Table of calculated mean nearest-neighbour distance, maximum zone-centre phonon frequency without LO shift and minimum optical phonon frequency: crystals of space group P3m1

Calculations with PBE in VASP were carried out for 8 crystals of space group P3m1. The resulting mean nearest-neighbour distance, maximum zone-centre phonon frequency without LO shift and minimum optical phonon frequency are summarized in the table.

| crystal | mean nearest-neighbour distance (Å) | max. phonon at Γ, no LO shift (cm⁻¹) | min. optical phonon at Γ (cm⁻¹) |
|---|---|---|---|
| B2SbAs | 2.14 | 651.46 | 107.26 |
| SiSnP2 | 2.35 | 502.21 | 70.96 |
| Si5Sn | 2.40 | 476.56 | 67.76 |
| LiAuCl2 | 2.38 | 333.03 | -78.53 |
| Mg2HgTe2S | 2.66 | 331.71 | 26.11 |
| Ba2TeO | 2.79 | 312.92 | 24.31 |
| ZnHg2Te2S | 2.68 | 237.35 | 19.20 |
| NaAu2Br2Cl | 2.80 | 151.77 | -76.98 |

The mean nearest-neighbour distance is largest for NaAu2Br2Cl (2.80 Å) and smallest for B2SbAs (2.14 Å). An inverse relation between mean nearest-neighbour distance and maximum zone-centre phonon frequency without LO shift is seen: the crystals with a larger mean nearest-neighbour distance mostly show a lower maximum zone-centre phonon frequency without LO shift. Counter to the trend, Si5Sn shows a maximum zone-centre phonon frequency without LO shift of 476.56 cm⁻¹, which is higher than the 333.03 cm⁻¹ found for LiAuCl2, even though Si5Sn has the larger mean nearest-neighbour distance (2.40 Å against 2.38 Å). Where a negative frequency appears in the table, an imaginary mode is indicated, and the structure cannot be regarded as stable in this form.